For 13 crystals of three elements, the density of states near the Fermi level and Fermi velocity were calculated with RPBE using Quantum ESPRESSO, and the results are gathered in the following table. The geometries were not relaxed anew here, but taken from an earlier relaxation with PBEsol. It should be kept in mind that the mean atomic mass is determined by the formula and is not an outcome of the calculations.

| crystal | structure | DOS within 0.2 eV of the Fermi level (states/eV per atom) | mean atomic mass (u) | mean Fermi velocity (×10⁵ m/s) |
|---|---|---|---|---|
| Ni2PdPt | Pmmm | 1.46 | 104.7 | 2.605 |
| Fe2PdPt | Pmmm | 0.63 | 103.3 | 4.528 |
| NiCu2Ir | P4mm | 1.05 | 94.5 | 2.757 |
| NiCuSn | P3m1 | 0.56 | 80.3 | 5.744 |
| HfNbN2 | P-6m2 | 0.34 | 74.9 | 4.623 |
| CuAuO2 | R-3m | 0.48 | 73.1 | 3.286 |
| TiTaSi2 | R-3m | 0.59 | 71.2 | 4.110 |
| Li2AuGe | F-43m | 0.26 | 70.9 | 9.781 |
| HfTiN2 | P4/mmm | 0.40 | 63.6 | 7.476 |
| AlFeMo | I4mm | 0.72 | 59.6 | 2.945 |
| AlNiCu | P3m1 | 0.54 | 49.7 | 4.949 |
| TiNbN2 | P-6m2 | 0.46 | 42.2 | 3.672 |
| NaVS2 | R-3m | 1.04 | 34.5 | 0.777 |

The highest Fermi velocity in the table is found for Li2AuGe, namely 9.781 ×10⁵ m/s, and the lowest for NaVS2, namely 0.777 ×10⁵ m/s. On the whole, crystals with a higher density of states near the Fermi level tend to have a lower Fermi velocity, although the tendency is not without exceptions. Fe2PdPt runs against this tendency: its density of states near the Fermi level of 0.63 states/eV per atom is higher than that of CuAuO2 (0.48 states/eV per atom), yet its Fermi velocity, 4.528 ×10⁵ m/s, is higher than the 3.286 ×10⁵ m/s found for CuAuO2. The comparison of NiCuSn with TiNbN2 gives a further exception. Here the higher density of states near the Fermi level belongs to NiCuSn (0.56 states/eV per atom, against 0.46 states/eV per atom for TiNbN2), while the Fermi velocity of NiCuSn, at 5.744 ×10⁵ m/s, is higher than the 3.672 ×10⁵ m/s found for TiNbN2.